### Table of crystals of space group P4/mmm with their formation energy, volume per atom and density

Each row of the table belongs to one of 11 crystals of space group P4/mmm and shows its formation energy, volume per atom and density, as UPET calculates them with PET-OMat-S.

| crystal | formation energy (eV/atom) | volume per atom (Å³) | density (g/cm³) |
|---|---|---|---|
| Mn3NiAs | 0.595 | 17.549 | 5.6 |
| Ba2CeMoS6 | −1.397 | 26.279 | 4.4 |
| CsKAu2 | −0.317 | 36.588 | 6.4 |
| NbIn2Ni9 | −0.157 | 12.762 | 9.2 |
| Ag2IBr | −0.354 | 27.054 | 6.5 |
| AgAu | −0.074 | 17.803 | 14.2 |
| Ti2TaRu4W | −0.350 | 15.100 | 11.9 |
| K2SnPbI6 | −0.993 | 50.206 | 3.9 |
| Cs2SnPbCl6 | −1.660 | 36.784 | 3.6 |
| Co2PdRu | 0.243 | 13.138 | 10.3 |
| Co7Cu | 0.066 | 10.979 | 9.0 |

The density ranges from 3.6 g/cm³ for Cs2SnPbCl6 to 14.2 g/cm³ for AgAu. In most cases, a crystal with a larger volume per atom shows a lower density. AgAu runs against this tendency: its volume per atom is larger than that of Co7Cu (17.803 Å³ against 10.979 Å³), yet its density is higher (14.2 g/cm³ against 9.0 g/cm³). AgAu takes up more volume per atom than Co7Cu, yet it is the denser of the two. The reason lies in the mean atomic mass, which is 152.42 u for AgAu and 59.51 u for Co7Cu. A similar volume per atom, 17.549 Å³ for Mn3NiAs and 17.803 Å³ for AgAu, does not bring a similar density. The values are 5.6 g/cm³ and 14.2 g/cm³.